**Calculated ionisation energy and band gap of films that contain silver**

Here are the ionisation energy and band gap of 15 films that contain silver, as obtained from PBEsol calculations with VASP 6.6.1.

| crystal | crystal structure | film | ionisation energy (eV) | band gap (eV) |
|---|---|---|---|---|
| NaSc2AgO4(010) | C2/m | 4.8 Å | 3.885 | 1.595 |
| AgBr(11-20) | wurtzite | 17.4 Å | 6.070 | 1.312 |
| LuAgSe2(001) | P2_12_12_1 | 20.1 Å | 5.764 | 1.000 |
| Na3Ag2Cl5(010) | Immm | 8.3 Å | 5.125 | 2.043 |
| K2AgF3(110) | – | 11 Å, Ag at the surface | 6.336 | 1.955 |
| GaAgAsBr(010) | Cc | 12.5 Å | 4.859 | 0.661 |
| CuAgBr2(11-20) | R3m | 8.1 Å | 5.486 | 0.988 |
| AgBiSCl2(100) | Cmcm | 4.0 Å | 6.300 | 2.052 |
| Cs2CuAgCl4(001) | – | 11 Å, Cu at the surface | 4.152 | 1.573 |
| GaAgSeS(010) | Cc | 4.1 Å | 6.118 | 2.342 |
| AlAgO2(11-20) | P6_3/mmc | 7.2 Å | 5.248 | 1.504 |
| AgP2(001) | P2_1/c | 14.2 Å | 5.225 | 0.236 |
| Li2AgF6(100) | P4_2/mnm | 9.5 Å | 8.811 | 0.284 |
| NaAgO2(100) | C2/m | 11.2 Å | 5.529 | 0.657 |
| CuAgI2(11-20) | P3m1 | 8.6 Å | 5.033 | 1.559 |

Sorting by band gap does not put the ionisation energy in any recognizable order. Of all entries, Li2AgF6(100) has the highest ionisation energy (8.811 eV), while the ionisation energy of NaSc2AgO4(010) is lowest (3.885 eV).